This table covers 7 point defects in crystals that contain silicon. Their maximum shift of a host atom and gap between filled and empty levels come from PBE calculations run in VASP.

| crystal | crystal structure | defect | max. shift of a host atom (Å) | gap between filled and empty levels (eV) |
|---|---|---|---|---|
| SiO2 | P2_13 | O vacancy (site 2 of 2), cell of 23 atoms | 0.9 | 5.6 |
| SiS2 | I-42d | S interstitial, cell of 25 atoms | 1.0 | 2.3 |
| SiC | R3m | Si vacancy (site 5 of 5), cell of 39 atoms | 0.3 | 0.4 |
| SiGeSn | P3m1 | Si-on-Sn antisite (next to 1 Ge and 3 Si), cell of 36 atoms | 0.2 | 0.0 |
| CoSi | P2_13 | Si-on-Co antisite, cell of 32 atoms | 0.1 | 0.0 |
| SiGeSn2 | R3m | Si-on-Ge antisite, cell of 28 atoms | 0.0 | 0.0 |
| NiRuSi2 | Pmn2_1 | Ru-on-Ni antisite, cell of 32 atoms | 0.1 | 0.0 |

Of all entries, the S interstitial in SiS2 reaches the largest maximum shift of a host atom (1.0 Å) and the Si-on-Ge antisite in SiGeSn2 the smallest (0.0 Å). Crystals with a larger maximum shift of a host atom mostly have a larger gap between filled and empty levels as well. The S interstitial in SiS2 and the O vacancy in SiO2 run against this tendency: the S interstitial in SiS2 has the larger maximum shift of a host atom (1.0 Å against 0.9 Å), yet its gap between filled and empty levels is smaller, 2.3 eV against 5.6 eV.